The layer spacing and effective electron mass of 11 sheets that contain selenium were computed with PBE+D3(BJ). VASP was used for all runs, and the table shows the results.

\begin{tabular}{lrrr}
\hline
crystal & form & layer spacing (Å) & electron mass (mₑ) \\
\hline
Cu2WSe2S2 & 2 layers & 5.131 & 1.324 \\
GaSe & 3 layers & 7.933 & 0.133 \\
In4TeSeS2 & 2 layers & 8.454 & 0.181 \\
GaInSeS & 3 layers & 8.008 & 0.174 \\
In2TeSe & 3 layers & 8.476 & 0.126 \\
SnSe2 & 5 layers & 6.014 & 0.317 \\
WMoSe4 & 4 layers & 6.386 & 0.729 \\
BiSbTeSe2 & 3 layers & 9.631 & 0.090 \\
HfPtSe3S & 2 layers & 5.898 & 0.402 \\
WSe2 & 3 layers & 6.404 & 0.507 \\
WMoSeS3 & 2 layers & 6.137 & 0.673 \\
\hline
\end{tabular}

At the top of the range in effective electron mass is Cu2WSe2S2, with 1.324 mₑ. At the bottom is BiSbTeSe2, with 0.090 mₑ. Crystals with a larger effective electron mass mostly have a smaller layer spacing. An exception to the trend: WMoSe4 has a larger effective electron mass than HfPtSe3S (0.729 mₑ against 0.402 mₑ), but a larger layer spacing (6.386 Å against 5.898 Å). The 4 crystals that contain tungsten have a mean effective electron mass of 0.808 mₑ. The others have a mean of 0.203 mₑ.